For 9 films with (001) faces I have put together the work function, surface energy and mean nearest-neighbour distance below. None of these numbers are measured. They come from PW91 calculations run in SIESTA 5.4.2.

<table>
<tr><th>crystal</th><th>crystal structure</th><th>film</th><th>work function (eV)</th><th>surface energy (J/m²)</th><th>mean nearest-neighbour distance (Å)</th></tr>
<tr><td>TiW4(001)</td><td>C2/m</td><td>8.2 Å</td><td>3.562</td><td>3.849</td><td>2.61</td></tr>
<tr><td>WMo2(001)</td><td>Fmmm</td><td>13.3 Å</td><td>4.143</td><td>2.903</td><td>2.70</td></tr>
<tr><td>ZrNi(001)</td><td>Cmcm</td><td>6.1 Å</td><td>3.328</td><td>2.127</td><td>2.58</td></tr>
<tr><td>OsO2(001)</td><td>rutile</td><td>9.6 Å</td><td>3.923</td><td>2.055</td><td>1.92</td></tr>
<tr><td>NiCu2(001)</td><td>I4/mmm</td><td>10.6 Å</td><td>4.482</td><td>1.846</td><td>2.50</td></tr>
<tr><td>Cu(001)</td><td>fcc</td><td>8.9 Å</td><td>4.326</td><td>1.757</td><td>2.53</td></tr>
<tr><td>PtSi(001)</td><td>Pnma</td><td>12.0 Å</td><td>4.645</td><td>1.530</td><td>2.43</td></tr>
<tr><td>Cr3S4(001)</td><td>C2/m</td><td>16.2 Å</td><td>5.056</td><td>1.412</td><td>2.33</td></tr>
<tr><td>NiSi(001)</td><td>P2_13</td><td>8.9 Å</td><td>4.618</td><td>0.954</td><td>2.34</td></tr>
</table>

On the whole, the work function goes down as the surface energy goes up: where the surface energy is higher, the work function is mostly smaller. The tendency does not hold for TiW4(001) and ZrNi(001). Although TiW4(001) has a higher surface energy (3.849 J/m² against 2.127 J/m²), its work function (3.562 eV) is larger than that of ZrNi(001) (3.328 eV). TiW4(001) has the highest surface energy in the table, at 3.849 J/m². The lowest surface energy belongs to NiSi(001), at 0.954 J/m².